For 18 point defects in crystals that contain gallium, the change in volume per atom, distance to the site's neighbours and substitution energy were calculated with PBE. The calculations were performed with Quantum ESPRESSO 7.5, and the results are collected in the table.

| crystal | crystal structure | defect | change in volume (%) | mean distance to neighbours (Å) | substitution energy (eV) |
|---|---|---|---|---|---|
| AlGaIn2O6 | R3 | Cd-doped, cell of 40 atoms | 4.7 | 2.26 | 6.5 |
| GaN | wurtzite | Si-doped, cell of 36 atoms | 4.3 | 2.26 | 5.1 |
| AlGaO3 | R-3 | Sn-doped, cell of 40 atoms | 4.1 | 2.14 | 6.2 |
| Ga4PN3 | P-43m | Si-doped, cell of 32 atoms | 3.8 | 2.37 | 2.2 |
| Ga4P3N | P-43m | Si-doped, cell of 32 atoms | 3.7 | 2.42 | 0.3 |
| ScGaIn2O6 | R3 | Sn-doped, cell of 40 atoms | 2.5 | 2.12 | 1.5 |
| GaIn2P3 | P3m1 | Pb-doped, cell of 24 atoms | 2.3 | 2.69 | 1.4 |
| Ga2InN3 | P3m1 | Pb-doped, cell of 36 atoms | 1.4 | 2.24 | 2.2 |
| AlGaPN | R3m | Ge-doped, cell of 28 atoms | 1.0 | 1.93 | 1.3 |
| GaP | zinc blende | As-doped, cell of 32 atoms | 0.8 | 2.46 | 0.2 |
| Sc2GaIn3N6 | P4mm | Cd-doped, cell of 48 atoms | 0.8 | 2.43 | 5.7 |
| GaPt6Bi | P4/mmm | Ge-doped, cell of 32 atoms | 0.7 | 2.80 | 0.7 |
| Ga3In3As4P2 | C222 | Si-doped, cell of 24 atoms | 0.4 | 2.51 | 1.5 |
| GaIn3Br3 | Pm-3m | Sn-doped, cell of 28 atoms | 0.4 | 3.09 | -0.5 |
| GaIn3N4 | P-43m | Zn-doped, cell of 32 atoms | 0.3 | 2.08 | 2.1 |
| Ga2O3 | R-3c | Si-doped, cell of 40 atoms | 0.3 | 1.85 | -0.3 |
| LaGaO3 | R-3c | Si-doped, cell of 30 atoms | 0.0 | 1.85 | -0.1 |
| GaAlN2 | P3m1 | B-doped, cell of 36 atoms | -3.3 | 1.66 | 0.1 |

Where the change in volume per atom is larger, the substitution energy is mostly higher too. Counter to this tendency, the substitution energy of Si-doped Ga4P3N (0.3 eV) is lower than that of Zn-doped GaIn3N4 (2.1 eV), even though the change in volume per atom of Si-doped Ga4P3N is larger (3.7 % vs 0.3 %). Neutral defects were assumed throughout. The energies correspond to atoms being exchanged with the pure elements.